### A table of density of states near the Fermi level and work function for films that contain nickel

For 8 films that contain nickel, the density of states near the Fermi level and work function were calculated with PBEsol. The calculations were done in CP2K. The table shows the results. The crystal structures had been relaxed with PBE before these calculations.

| crystal | crystal structure | film | DOS within 0.2 eV of the Fermi level (states/eV per atom) | work function (eV) |
|---|---|---|---|---|
| NiB(001) | Cmcm | 4.5 Å | 0.3 | 5.37 |
| NiCu5(010) | C2/m | 7.2 Å | 0.4 | 4.75 |
| Ni2SiGe(100) | Pmn2_1 | 5.1 Å | 0.5 | 4.64 |
| In4NiAg(100) | I422 | 10.2 Å | 0.5 | 3.96 |
| AlNiCu(010) | Imm2 | 9.8 Å | 0.5 | 4.60 |
| Ni2B(100) | I4/mcm | 5.0 Å | 0.6 | 4.24 |
| TiZnNiCu(110) | P4mm | 6.5 Å | 0.8 | 4.39 |
| NbNi2Mo(001) | – | 11 Å, Nb at the surface | 1.2 | 4.20 |

The work function and the density of states near the Fermi level seem to move in opposite directions. There may be exceptions to this. One exception can be seen when TiZnNiCu(110) is compared with In4NiAg(100). TiZnNiCu(110) has the larger work function, 4.39 eV against 3.96 eV. But its density of states near the Fermi level is higher, 0.8 states/eV per atom against 0.5 states/eV per atom.

The work function of Ni2B(100) (4.24 eV) is almost equal to that of NbNi2Mo(001) (4.20 eV). Yet the density of states near the Fermi level differs clearly, with 0.6 states/eV per atom for Ni2B(100) and 1.2 states/eV per atom for NbNi2Mo(001). NiB(001) has a work function of 5.37 eV. This is the largest work function in the table. In4NiAg(100) has the smallest work function, at 3.96 eV.